Table of crystals that contain arsenic with band gap, density and volume per atom

The following table holds band gap, density and volume per atom of 11 crystals that contain arsenic, as computed with HISS in the unnamed plane-wave code. We take the mean atomic mass from the formula, not from the calculations.

\begin{tabular}{lrrrrr}
\hline
crystal & structure & mean atomic mass (u) & band gap (eV) & density (g/cm³) & volume per atom (Å³) \\
\hline
Zn3In3AsP2Te3 & Cm & 88.36 & 1.59 & 5.39 & 27.22 \\
MgBePb2As4 & I-4 & 93.43 & 0.70 & 6.07 & 25.56 \\
CdGeAs2 & I-42d & 83.72 & 0.92 & 5.60 & 24.82 \\
CdGeAsP & I2\_12\_12\_1 & 72.73 & 1.58 & 5.16 & 23.41 \\
Ga6SbAs4P & P3m1 & 72.56 & 0.75 & 5.25 & 22.95 \\
Cd2Ge2AsP3 & C2 & 67.24 & 1.90 & 4.91 & 22.74 \\
MgBeSi2As4 & I-4 & 48.65 & 2.06 & 3.87 & 20.88 \\
Ga2AsN & Cm & 57.09 & 1.91 & 5.97 & 15.89 \\
MoAs & WC type & 85.44 & 0.00 & 9.13 & 15.54 \\
Mo3As2P & P-62c & 78.11 & 0.00 & 8.65 & 14.99 \\
B4AsP3 & Cm & 26.39 & 1.96 & 3.67 & 11.93 \\
\hline
\end{tabular}

The density and the band gap tend to move in opposite directions: a higher density usually comes with a smaller band gap. Not every pair follows the pattern. For Ga2AsN and CdGeAsP, the densities are 5.97 g/cm³ and 5.16 g/cm³, so Ga2AsN has the higher density, yet the band gaps are 1.91 eV and 1.58 eV, and the band gap of Ga2AsN is the larger one. For the density, MoAs leads the table with 9.13 g/cm³, and B4AsP3 comes last with 3.67 g/cm³.